# Crystals that contain indium with their computed densities of states near the Fermi level

For 9 crystals that contain indium, the table gives the densities of states near the Fermi level. These are calculated values, obtained with PBE+D4 in CP2K. The crystal structures were relaxed beforehand with PBE, a different method from the one used for the values here. The mean atomic mass is not a calculated result. It follows directly from the chemical formula.

```
crystal           mean atomic mass (u)  DOS within 0.2 eV of the Fermi level (states/eV per atom)
In2SbP (R-3m)                     95.6                                                        0.5
In2B (Pnnm)                       80.1                                                        0.3
InBiTeO2 (I4mm)                   96.7                                                        0.2
Ga2In3Sb4N (R3m)                  98.5                                                        0.1
InN (rock salt)                   64.4                                                        0.0
InCuO2 (P4mm)                     52.6                                                        0.4
InBiSeO2 (I4mm)                   87.0                                                        0.2
SrGa2In2 (Imm2)                   91.3                                                        0.3
InHg (R-3m)                      157.7                                                        0.4
```

Knowing the mean atomic mass of a crystal here tells you little about its density of states near the Fermi level, because the two do not track each other in any clear way. Of all entries, In2SbP has the highest density of states near the Fermi level (0.5 states/eV per atom) and InN has the lowest density of states near the Fermi level (0.0 states/eV per atom). With a mean atomic mass of 95.6 u, In2SbP is close to InBiTeO2 at 96.7 u. Their densities of states near the Fermi level are not close, though, at 0.5 states/eV per atom and 0.2 states/eV per atom.